I calculated the mean nearest-neighbour distance and maximum zone-centre phonon frequency without LO shift for 13 crystals of three elements with PET-OMat-S, using UPET, and put the results in the table below.

| crystal | mean nearest-neighbour distance (Å) | max. phonon at Γ, no LO shift (cm⁻¹) |
|---|---|---|
| MgAuN (half-Heusler) | 2.417 | 200.84 |
| CoRe2Si (F-43m) | 2.598 | 241.24 |
| Mg4GeBr4 (P-43m) | 2.771 | 252.91 |
| Mg4ZnPd (C2/m) | 2.772 | 280.92 |
| Cd5PbS6 (P3m1) | 2.592 | 285.94 |
| InPt5Si (P4/mmm) | 2.570 | 355.21 |
| Mg2TeS (P6_3mc) | 2.554 | 374.67 |
| La2AsN (P3m1) | 2.546 | 409.35 |
| LiCdCu6 (P4/mmm) | 2.570 | 423.68 |
| CoSnN2 (P3m1) | 2.014 | 492.90 |
| ZrGeN2 (P-6m2) | 2.301 | 518.73 |
| TaV2N3 (I4/mmm) | 2.034 | 654.13 |
| ZrHfO4 (Pc) | 2.075 | 735.31 |

At the top end for maximum zone-centre phonon frequency without LO shift is ZrHfO4 with 735.31 cm⁻¹. At the bottom is MgAuN with 200.84 cm⁻¹. Going up in maximum zone-centre phonon frequency without LO shift, the mean nearest-neighbour distance mostly goes down: a higher maximum zone-centre phonon frequency without LO shift tends to come with a smaller mean nearest-neighbour distance. Cd5PbS6 doesn't fit that tendency. Its maximum zone-centre phonon frequency without LO shift is higher than that of MgAuN (285.94 cm⁻¹ against 200.84 cm⁻¹), yet its mean nearest-neighbour distance is larger (2.592 Å against 2.417 Å). A further case is Mg4ZnPd versus CoRe2Si: with 280.92 cm⁻¹ against 241.24 cm⁻¹, Mg4ZnPd has a higher maximum zone-centre phonon frequency without LO shift, but with 2.772 Å against 2.598 Å, its mean nearest-neighbour distance is larger. For the 4 crystals that contain magnesium, the mean maximum zone-centre phonon frequency without LO shift is 277.34 cm⁻¹. For all the others it is 457.39 cm⁻¹.